My calculations with PW91 in ABINIT gave the band gaps of the 12 crystals that contain germanium shown in the table. All structures were taken from an earlier relaxation with PBE. The column with the mean atomic mass only depends on the formula, so it is not a calculated result.

| crystal | mean atomic mass (u) | band gap (eV) |
|---|---|---|
| Si2GeO6 (C2) | 25.0 | 4.58 |
| Zr2GeO6 (C2) | 39.0 | 4.49 |
| GeO2 (Cc) | 34.9 | 3.34 |
| GeO2 (P3_121) | 34.9 | 3.21 |
| GeC7 (Amm2) | 19.6 | 1.07 |
| Ge2PbTe3 (P-3m1) | 122.5 | 0.55 |
| Si5Ge3 (P-43m) | 44.8 | 0.53 |
| Si4Ge (Imma) | 37.0 | 0.51 |
| PdGe (zinc blende) | 89.5 | 0.00 |
| PdGe (Pnma) | 89.5 | 0.00 |
| W2MoSi5Ge (Cm) | 75.2 | 0.00 |
| SiGeSn3C3 (R3m) | 61.6 | 0.00 |

The mean atomic mass and the band gap mostly move in opposite directions: when the mean atomic mass is higher, the band gap is usually smaller. For Ge2PbTe3 and SiGeSn3C3, the relation is reversed. The mean atomic mass of Ge2PbTe3 is higher (122.5 u against 61.6 u), but its band gap is larger (0.55 eV against 0.00 eV). If I only take the 4 crystals that contain oxygen, the mean band gap is 3.91 eV. The other crystals give a mean of 0.33 eV.